**Longitudinal speed of sound and elastic constant C33 across crystals of space group R3m that contain phosphorus**

Here you will find 14 crystals of space group R3m that contain phosphorus, each with its longitudinal speed of sound and elastic constant C33 as calculated in tblite at the GFN1-xTB level.

```json
[
  {"crystal": "Al5P4N", "longitudinal speed of sound (km/s)": 7.204, "C33 (GPa)": 138},
  {"crystal": "Al4GaP5", "longitudinal speed of sound (km/s)": 6.843, "C33 (GPa)": 135},
  {"crystal": "Al4AsP3", "longitudinal speed of sound (km/s)": 6.603, "C33 (GPa)": 133},
  {"crystal": "Al5As3P2", "longitudinal speed of sound (km/s)": 5.834, "C33 (GPa)": 127},
  {"crystal": "Ga3In2P5", "longitudinal speed of sound (km/s)": 5.294, "C33 (GPa)": 139},
  {"crystal": "Al3GaAs3P", "longitudinal speed of sound (km/s)": 5.276, "C33 (GPa)": 121},
  {"crystal": "Al2In3P5", "longitudinal speed of sound (km/s)": 5.276, "C33 (GPa)": 118},
  {"crystal": "Ga7As3P4", "longitudinal speed of sound (km/s)": 5.063, "C33 (GPa)": 124},
  {"crystal": "Al3Ga2As4P", "longitudinal speed of sound (km/s)": 5.059, "C33 (GPa)": 117},
  {"crystal": "Ga6BiPO14", "longitudinal speed of sound (km/s)": 5.001, "C33 (GPa)": 139},
  {"crystal": "AlGa4As4P", "longitudinal speed of sound (km/s)": 4.695, "C33 (GPa)": 111},
  {"crystal": "GaIn4AsP4", "longitudinal speed of sound (km/s)": 4.575, "C33 (GPa)": 117},
  {"crystal": "In5P4N", "longitudinal speed of sound (km/s)": 4.533, "C33 (GPa)": 110},
  {"crystal": "In7As5P2", "longitudinal speed of sound (km/s)": 3.830, "C33 (GPa)": 88}
]
```

The elastic constant C33 mostly rises along with the longitudinal speed of sound. Al5As3P2 does not fit this tendency. Its longitudinal speed of sound is higher than that of Ga6BiPO14 (5.834 km/s against 5.001 km/s), yet its elastic constant C33 is lower (127 GPa against 139 GPa). On average, the longitudinal speed of sound comes to 5.849 km/s for the 8 crystals that contain aluminium and to 4.716 km/s for the remaining ones.